**Computed mean nearest-neighbour distance, density and formation energy for crystals that contain tungsten**

Listed below are 12 crystals that contain tungsten together with their mean nearest-neighbour distance, density and formation energy. These values were obtained from calculations with MACE-MPA-0 performed in MACE. The mean atomic mass required no calculation of the crystal and was obtained from the formula alone.

| crystal | structure | mean atomic mass (u) | mean nearest-neighbour distance (Å) | density (g/cm³) | formation energy (eV/atom) |
|---|---|---|---|---|---|
| ReW2 | Fmmm | 184.63 | 2.71 | 19.5 | 0.0871 |
| RuWN | P4/nmm | 99.64 | 2.33 | 14.3 | -0.1217 |
| Co2W2BP | Pmn2_1 | 87.89 | 2.23 | 13.2 | -0.4525 |
| TaNbWSi6 | Fmm2 | 69.58 | 2.64 | 8.2 | -0.4251 |
| Zr2V3W4Mo | Cmm2 | 116.66 | 2.65 | 11.8 | 0.0610 |
| Cr3W4 | C2/m | 127.34 | 2.61 | 14.7 | 0.1037 |
| Pd2W3Si4 | C2/m | 97.41 | 2.53 | 11.4 | -0.1291 |
| Al10WMo | P312 | 45.80 | 2.73 | 5.0 | -0.2008 |
| ZrW3Si4Ge | Cm | 91.97 | 2.60 | 10.2 | -0.1194 |
| Ti2W3 | C2/m | 129.45 | 2.73 | 13.4 | -0.0369 |
| Ta2W2Si7Ge | Pm | 83.23 | 2.61 | 9.8 | -0.3341 |
| AlWAs2 | P3m1 | 90.17 | 2.60 | 8.3 | 0.3150 |

The density ranged from 5.0 g/cm³ for Al10WMo to 19.5 g/cm³ for ReW2. On the whole, the density increased with the mean atomic mass, so that crystals with a higher mean atomic mass mostly had a higher density. This did not hold for Pd2W3Si4 and Co2W2BP. The mean atomic mass of Pd2W3Si4, 97.41 u, exceeded that of Co2W2BP, 87.89 u, but the density of Pd2W3Si4 was lower, at 11.4 g/cm³ against 13.2 g/cm³. The heavier atoms of Pd2W3Si4 were outweighed by the space they occupied, 14.146 Å³ per atom against 11.056 Å³ for Co2W2BP, and this made Pd2W3Si4 the less dense crystal.